Data set of films that contain tin with minimum direct gap, electron affinity and ionisation energy

Each row holds one of 8 films that contain tin, together with its minimum direct gap, electron affinity and ionisation energy. The values come from PBE+D3 calculations run in GPAW 26.7.0. Before these calculations, the crystal structures had been relaxed with PBEsol.

| crystal | crystal structure | film | minimum direct gap (eV) | electron affinity (eV) | ionisation energy (eV) |
|---|---|---|---|---|---|
| Sn3PbO8(100) | Cmmm | 10.2 Å | 0.5 | 6.63 | 7.1 |
| ZnSnSbAs(110) | – | 9 Å, As at the surface | 0.7 | 4.41 | 4.7 |
| SnSiO4(100) | Pmn2_1 | 8.9 Å | 0.6 | 5.79 | 6.4 |
| SnC(110) | zinc blende | 3.6 Å, H-capped | 3.4 | 2.03 | 5.0 |
| ZnSnSbP(110) | – | 9 Å, P at the surface | 0.5 | 4.55 | 4.9 |
| ZnSnP2(110) | I-42d | 7.9 Å | 1.1 | 4.47 | 5.2 |
| SnGeSiC(11-20) | P3m1 | 3.7 Å | 0.8 | 3.94 | 4.7 |
| Cd2SnTeSe2(11-20) | P-3m1 | 4.2 Å | 1.5 | 3.85 | 5.3 |

A larger electron affinity usually comes with a smaller minimum direct gap in this table, with some exceptions. Not every pair follows this. SnSiO4(100) has a larger electron affinity than ZnSnSbP(110), 5.79 eV against 4.55 eV, yet its minimum direct gap is larger: 0.6 eV against 0.5 eV.